The elastic constant C44 and transverse speed of sound shown below for 12 crystals of space group P-3m1 were calculated with HSE06, with every run done in the unnamed code.

| crystal | C44 (GPa) | transverse speed of sound (km/s) |
|---|---|---|
| Ti2VC3 | 228.00 | 6.54 |
| VMo3N4 | 269.29 | 5.45 |
| ZrNbC2 | 229.13 | 5.44 |
| TiMo3N4 | 243.97 | 5.23 |
| TaMo3N4 | 259.71 | 4.76 |
| Ta2VC3 | 263.73 | 4.42 |
| Y3Mg2Al | 31.11 | 3.13 |
| Y2O3 | 86.69 | 2.99 |
| Y3Mg2Zn | 28.16 | 2.85 |
| Y3Mg2Sn | 28.51 | 2.70 |
| Y2S3 | 41.83 | 2.02 |
| Y2Se3 | 36.33 | 1.58 |

VMo3N4 has the highest elastic constant C44 in the set, at 269.29 GPa, while the lowest elastic constant C44 belongs to Y3Mg2Zn, at 28.16 GPa. There is a general trend for the transverse speed of sound and the elastic constant C44 to rise together, although it does not hold for every crystal.

Ti2VC3 goes against the trend when set beside Ta2VC3. Its transverse speed of sound is higher, 6.54 km/s against 4.42 km/s, while its elastic constant C44 is lower, 228.00 GPa against 263.73 GPa. Replacing one element by the member below it in the same group lowers the elastic constant C44 at every step: Y2O3 86.69 GPa, Y2S3 41.83 GPa, Y2Se3 36.33 GPa. Among the crystals that contain yttrium, 6 in number, the mean elastic constant C44 is 42.10 GPa, against 248.97 GPa among the others.